Films that contain nitrogen: ionisation energy, electron affinity and band gap

Each of the 12 films that contain nitrogen in the table was calculated with LDA using CP2K, and the columns give their ionisation energy, electron affinity and band gap. The atomic positions and cell shapes had already been relaxed with r2SCAN before the present calculations.

```
crystal           crystal structure    film  ionisation energy (eV)  electron affinity (eV)  band gap (eV)
Ti2N2O(010)                      Cc  10.2 Å                     6.7                   5.101          1.558
KCSN(010)                      Pbcm   9.9 Å                     6.0                   1.970          4.050
GaAlN2(100)                  Pca2_1  10.9 Å                     5.9                   3.760          2.183
Ga3AlN4(010)                     Cm   4.7 Å                     5.8                   4.415          1.377
ZnGeN2(11-20)                   R3m   8.0 Å                     5.7                   5.319          0.428
Al2GaB3N6(10-10)               P31m   8.6 Å                     5.4                   2.614          2.778
In3P2N(11-20)                  P3m1   5.9 Å                     5.2                   4.756          0.462
AlBN2(11-20)                   P3m1   4.3 Å                     5.2                   3.355          1.833
ScAl2InN4(11-20)               P3m1   6.6 Å                     5.2                   3.578          1.577
Al2AsN(010)                      Cm   8.9 Å                     4.5                   4.050          0.482
Sc4InN5(010)                   Immm   9.0 Å                     4.3                   3.631          0.657
Sc3AlN4(010)                   C2/m   7.7 Å                     3.8                   3.222          0.547
```

Crystals with a larger band gap tend to have a smaller electron affinity, although the trend is not without exceptions. The trend does not hold for GaAlN2(100) and Sc3AlN4(010). With 2.183 eV, GaAlN2(100) has the larger band gap (against 0.547 eV for Sc3AlN4(010)), but its electron affinity is larger: 3.760 eV against 3.222 eV. Although the band gap is almost equal for Ti2N2O(010) (1.558 eV) and ScAl2InN4(11-20) (1.577 eV), the electron affinity differs markedly, 5.101 eV against 3.578 eV. The largest electron affinity in the table belongs to ZnGeN2(11-20) (5.319 eV), the smallest to KCSN(010) (1.970 eV).